The volume per atom and density of 10 crystals of space group Pmm2 were calculated with MACE-MPA-0+D3(BJ). The program was MACE. The results are in the table. Note the mean atomic mass column. It is taken from the formula, not from the calculations.

| crystal | volume per atom (Å³) | mean atomic mass (u) | density (g/cm³) |
|---|---|---|---|
| TiCdCl2O2 | 18.490 | 43.86 | 3.939 |
| BaSrZr2O6 | 14.880 | 50.34 | 5.617 |
| AlGaAsP | 21.478 | 50.65 | 3.916 |
| BaTi2PbO6 | 12.951 | 53.63 | 6.876 |
| Al6Sb2As3P | 24.060 | 55.10 | 3.803 |
| Hf3TiO8 | 10.809 | 59.28 | 9.107 |
| BaZr2PbO6 | 15.073 | 62.30 | 6.863 |
| Ga5InAs6 | 23.787 | 76.08 | 5.311 |
| BaHf2PbO6 | 14.520 | 79.75 | 9.120 |
| W2SeS3 | 18.501 | 90.47 | 8.120 |

The volume per atom ranges from 10.809 Å³ for Hf3TiO8 to 24.060 Å³ for Al6Sb2As3P. Sort the crystals by volume per atom. The density then mostly falls. So a larger volume per atom tends to mean a lower density. The trend has exceptions. One is W2SeS3. Its volume per atom is 18.501 Å³, above the 14.880 Å³ of BaSrZr2O6. But its density, 8.120 g/cm³, is higher than the 5.617 g/cm³ of BaSrZr2O6. Consider the masses. The atoms in W2SeS3 weigh 90.47 u on average, against 50.34 u in BaSrZr2O6. That is why W2SeS3 is the denser crystal even though its volume per atom is larger. Density is mean atomic mass over volume per atom. 3 crystals in the table contain arsenic. Their mean volume per atom is 23.108 Å³. The other crystals have a mean volume per atom of 15.032 Å³. Consider BaTi2PbO6 12.951 Å³, BaZr2PbO6 15.073 Å³, BaHf2PbO6 14.520 Å³. Only one element is replaced, each time by the next one down the group. The volume per atom neither rises nor falls all the way. The volume per atom of TiCdCl2O2 is 18.490 Å³, close to the 18.501 Å³ of W2SeS3. The density, however, is 3.939 g/cm³ for TiCdCl2O2 and 8.120 g/cm³ for W2SeS3.